### Lattice parameter c and effective hole mass for a set of crystals of space group C2 that contain nitrogen

Using SIESTA 5.4.2 with PBE, I obtained lattice parameter c and effective hole mass for 6 crystals of space group C2 that contain nitrogen. These are listed in the table. I derived the mean atomic mass from each formula. It is not a calculated result.

<table>
<tr><th>crystal</th><th>c (Å)</th><th>hole mass (mₑ)</th><th>mean atomic mass (u)</th></tr>
<tr><td>NaLi3H8N4</td><td>5.02</td><td>2.961</td><td>7</td></tr>
<tr><td>Al4N3F3</td><td>5.27</td><td>1.978</td><td>21</td></tr>
<tr><td>YSc2Al2InN6</td><td>5.56</td><td>0.424</td><td>36</td></tr>
<tr><td>Al2GaIn2N5</td><td>7.39</td><td>0.442</td><td>42</td></tr>
<tr><td>Y4N3F3</td><td>6.04</td><td>2.206</td><td>45</td></tr>
<tr><td>ScInN2</td><td>5.66</td><td>0.740</td><td>47</td></tr>
</table>

On the whole, a higher mean atomic mass goes with a larger lattice parameter c in this table. An exception is ScInN2: its mean atomic mass (47 u) is higher than that of Al2GaIn2N5 (42 u), yet its lattice parameter c (5.66 Å) is smaller than that of Al2GaIn2N5 (7.39 Å). Of all the crystals, Al2GaIn2N5 has the largest lattice parameter c, at 7.39 Å, and NaLi3H8N4 has the smallest, at 5.02 Å. I note that calculations like these cannot tell which of the crystals can be made. Some of them exist only on paper.